For 18 crystals of space group Aem2, the table gives the formation energy, mean nearest-neighbour distance and density obtained from PET-OMat-S calculations in UPET 0.3.1. Mean atomic masses in the table follow directly from the formulas and are not results of the calculations.

```
crystal        formation energy (eV/atom)  mean nearest-neighbour distance (Å)  density (g/cm³)  mean atomic mass (u)
LiGaTeS                           -0.7699                                2.445             3.85                  59.1
LiGa2CuS4                         -0.7665                                2.280             3.55                  42.3
Hf3TaSiGe                         -0.6183                                2.707            12.32                 136.2
In2CdS4                           -0.5883                                2.488             4.12                  67.2
ZrZnCu2Se4                        -0.5764                                2.434             5.25                  74.9
AlGaIn2N4                         -0.4410                                1.981             5.91                  47.8
AlGa2InP4                         -0.4172                                2.408             3.80                  50.6
GaCuSiSe4                         -0.4113                                2.339             4.69                  68.2
GaCuTeS                           -0.3483                                2.413             5.17                  73.2
BeCu2SnSe4                        -0.3440                                2.334             5.31                  71.3
Cu2ZnSnSe4                        -0.3394                                2.444             5.40                  78.4
In2HgTe4                          -0.2991                                2.838             5.94                 134.4
CdAg2SnSe4                        -0.2914                                2.603             5.39                  95.3
CdAg2SnTe2Se2                     -0.2304                                2.688             5.57                 107.5
Zn2GeSnAs4                        -0.1423                                2.484             5.15                  77.7
Ag2HgGeTe3Se                      -0.1353                                2.644             6.21                 118.8
Cd2GeSnAs4                        -0.0698                                2.558             5.27                  89.5
AlGa                               0.0673                                2.536             4.01                  48.4
```

Taken over the whole table, a higher mean atomic mass is mostly found together with a larger mean nearest-neighbour distance. With a mean nearest-neighbour distance of 2.536 Å, AlGa exceeds GaCuTeS (2.413 Å) in this respect, yet the mean atomic mass of AlGa, 48.4 u, is lower than that of GaCuTeS, 73.2 u.